Comparing lattice parameter c, formation energy and basal-plane Drude plasma energy in crystals of the CdI2 type

Let me start with what is in the table: 7 crystals of the CdI2 type and their lattice parameter c, formation energy and basal-plane Drude plasma energy, each value from an unnamed-code calculation with r2SCAN.

```
crystal   c (Å)  formation energy (eV/atom)  basal-plane Drude plasma energy (eV)
Na2F     5.9340                      −1.855                                 4.828
Zr2N     5.2574                      −1.348                                 3.856
Ta2B     5.0241                      −0.426                                 5.395
V2B      4.5618                      −0.228                                 4.974
TaW2     2.7816                      −0.083                                 7.163
NbRe2    2.7460                      −0.074                                 8.383
CdSi2    4.9539                       0.303                                 6.215
```

Of all the crystals here, NbRe2 gives the highest basal-plane Drude plasma energy, 8.383 eV, and Zr2N the lowest basal-plane Drude plasma energy, 3.856 eV. On the whole, basal-plane Drude plasma energy and lattice parameter c pull in opposite directions, in the sense that crystals whose basal-plane Drude plasma energy is higher mostly have a smaller lattice parameter c. Not every pair fits. With 4.828 eV, Na2F has a higher basal-plane Drude plasma energy than Zr2N (3.856 eV), and still its lattice parameter c of 5.9340 Å is larger than that of Zr2N, 5.2574 Å.